### Table of change in volume per atom and maximum gap near the Fermi level: point defects in crystals that contain aluminium

For 19 point defects in crystals that contain aluminium, GPAW 26.7.0 calculations at the PBEsol level give the change in volume per atom and maximum gap near the Fermi level shown below.

```
crystal	crystal structure	defect	change in volume (%)	max. gap near the Fermi level (eV)
Na3AlP2	Ibam	As-doped, cell of 24 atoms	1.003	1.310
AlInAsP	P3m1	11.1% Se, +1% biaxial strain in the (0001) plane	0.357	1.061
Al2AsP	R3m	25% Ge, −1.2% biaxial strain in the (0001) plane	1.411	0.494
Al2GaAs3	P3m1	Si-doped, cell of 24 atoms	-0.092	0.980
Al4C3	R-3m	Mg-doped, cell of 28 atoms	1.255	1.583
AlGa3SbAs3	Pmm2	Si-doped, cell of 32 atoms	-0.142	0.230
AlN	wurtzite	12.5% Zn	1.637	3.453
GaAlAs2	Cm	6.25% Se, −0.8% biaxial strain in the (100) plane	0.233	0.680
AlCuTe2	I-42d	Pb-doped, cell of 32 atoms	2.318	0.454
Al2Ga2SbAs3	Pmm2	Ge-doped, cell of 32 atoms	-1.305	0.309
Al2CS	R3m	P-doped, cell of 28 atoms	3.114	0.865
AlGa2As3	Cmc2_1	S-doped, cell of 24 atoms	-0.122	0.650
Ga3AlAs4	Cm	6.25% Se	0.908	0.520
Al2BP3	P3m1	Pb-doped, cell of 24 atoms	2.383	0.280
ScAlIn2O6	R3	Ti-doped, cell of 40 atoms	-0.050	2.778
LiAlS2	P3m1	Cd-doped, cell of 36 atoms	1.226	1.630
Al3As2P	I-4m2	Zn-doped, cell of 30 atoms	-0.265	1.280
AlP	I-4m2	Zn-doped, −2% biaxial strain in the (001) plane, cell of 32 atoms	-0.080	1.220
Al4AsP3	Pm	6.25% Ge	-0.039	1.272
```

Sorting by change in volume per atom leaves the maximum gap near the Fermi level without a clear pattern. The largest change in volume per atom belongs to P-doped Al2CS (3.114 %), the smallest to Ge-doped Al2Ga2SbAs3 (−1.305 %). The 10 crystals that contain arsenic have a mean change in volume per atom of 0.094 %. The others average 1.423 %.